**Maximum atomic spin moment and gap between filled and empty levels of point defects in crystals that contain oxygen**

Here we report the maximum atomic spin moment and gap between filled and empty levels for 8 point defects in crystals that contain oxygen, all calculated with LDA using SIESTA 5.4.2. The crystal structures come from an earlier relaxation with r2SCAN.

| crystal | crystal structure | defect | max. spin moment of an atom (μB) | gap between filled and empty levels (eV) |
|---|---|---|---|---|
| InBO3 | R-3c | 4.17% N | 0.689 | 0.872 |
| TaAlO4 | Pbcn | W-doped, cell of 48 atoms | 0.648 | 0.000 |
| Li3AlGa2O6 | C2/m | Li vacancy (site 2 of 2), cell of 35 atoms | 0.110 | 0.000 |
| In2O3 | R-3c | Pd-doped, cell of 30 atoms | 0.494 | 0.000 |
| LiNbO3 | R-3 | Sn-doped, cell of 40 atoms | 0.215 | 0.000 |
| MgVO3 | Cmcm | Bi-doped, cell of 40 atoms | 1.008 | 0.059 |
| CsIO3 | R3m | N-doped, cell of 45 atoms | 0.753 | 0.102 |
| YPO4 | I4_1/amd | P vacancy, cell of 35 atoms | 1.332 | 0.322 |

The data show a tendency for the maximum atomic spin moment to follow the gap between filled and empty levels, so crystals with a larger gap between filled and empty levels mostly show a larger maximum atomic spin moment. The tendency does not hold for InBO3 with 4.17% N and Bi-doped MgVO3. Although InBO3 with 4.17% N has a larger gap between filled and empty levels (0.872 eV, against 0.059 eV for Bi-doped MgVO3), its maximum atomic spin moment of 0.689 μB is smaller than the 1.008 μB of Bi-doped MgVO3.